Formation energy and volume per atom across crystals that contain phosphorus

The table lists the formation energy and volume per atom of 12 crystals that contain phosphorus, calculated with PBEsol in Quantum ESPRESSO. Unlike the other columns, the mean atomic mass follows directly from the formula.

```
crystal	structure	formation energy (eV/atom)	volume per atom (Å³)	mean atomic mass (u)
GaTlP2	R3m	-0.04	23.447	84
In3As2P	P3m1	-0.19	27.245	88
GaInP2	I-42d	-0.30	22.518	62
Al2In3P5	R3m	-0.33	23.286	55
PdPtP	P-62m	-0.40	14.448	111
LaMoP3	Ama2	-0.41	23.299	66
Al2GaAsP2	P3m1	-0.47	21.145	43
MnRuP2	Pmn2_1	-0.67	12.071	54
Al5InP2N4	P3m1	-0.80	13.828	31
HfRhSiP	P4/nmm	-0.86	15.215	85
AlPO4	P2_1	-2.70	15.763	20
LaPO4	I4_1/amd	-3.09	13.556	39
```

Crystals with a higher formation energy mostly have a larger volume per atom as well. Compare MnRuP2 with AlPO4: MnRuP2 has the higher formation energy (−0.67 eV/atom versus −2.70 eV/atom) but the smaller volume per atom (12.071 Å³ versus 15.763 Å³). GaInP2 and LaMoP3 also break the tendency: GaInP2 has the higher formation energy (−0.30 eV/atom against −0.41 eV/atom), yet its volume per atom is smaller than that of LaMoP3 (22.518 Å³ against 23.299 Å³). GaTlP2 has the highest formation energy in the table, −0.04 eV/atom, and LaPO4 the lowest, −3.09 eV/atom.